**On the distance to the site's neighbours, change in volume per atom and maximum gap near the Fermi level of point defects in crystals that contain tellurium**

The following table contains the distance to the site's neighbours, change in volume per atom and maximum gap near the Fermi level of 10 point defects in crystals that contain tellurium. These values were obtained by calculation with PBE+D3(BJ), run in VASP 6.6.1.

```
crystal,crystal structure,defect,mean distance to neighbours (Å),change in volume (%),max. gap near the Fermi level (eV)
YBiTe3,R3m,"8.33% I, +0.8% biaxial strain in the (0001) plane",3.36,0.66,0.74
Al4TeSe2S,P3m1,"6.25% Sn, +0.75% biaxial strain in the (0001) plane",2.68,0.03,0.44
Sb2TeSeS,R3m,"P-doped, −1.5% biaxial strain in the (0001) plane, cell of 35 atoms",2.81,-0.37,0.33
Bi2Sb2Te3Se3,R3m,"Zr-doped, cell of 30 atoms",2.74,-0.76,0.36
La4Te3S3,R3m,"Sb-doped, cell of 30 atoms",3.19,-0.92,0.29
BiSb3Te4Se2,R3m,11.1% Mg,2.90,-1.37,0.38
Mo2TeS3,Cm,"Se-doped, cell of 24 atoms",2.53,-1.38,0.67
Sb2Te3,R-3m,12.5% Mg,2.96,-2.33,0.31
Bi2TeSe2,R-3m,25% As,2.82,-2.39,0.42
Sb2TeSe2,R-3m,12.5% Mg,2.87,-2.51,0.47
```

The largest change in volume per atom in the table was that of YBiTe3 with 8.33% I (0.66 %), and the smallest was that of Sb2TeSe2 with 12.5% Mg (-2.51 %). Knowing the change in volume per atom of a crystal in this table gave little indication of its maximum gap near the Fermi level. With almost the same change in volume per atom (-1.37 % against -1.38 %), BiSb3Te4Se2 with 11.1% Mg and Se-doped Mo2TeS3 still differed markedly in maximum gap near the Fermi level (0.38 eV against 0.67 eV).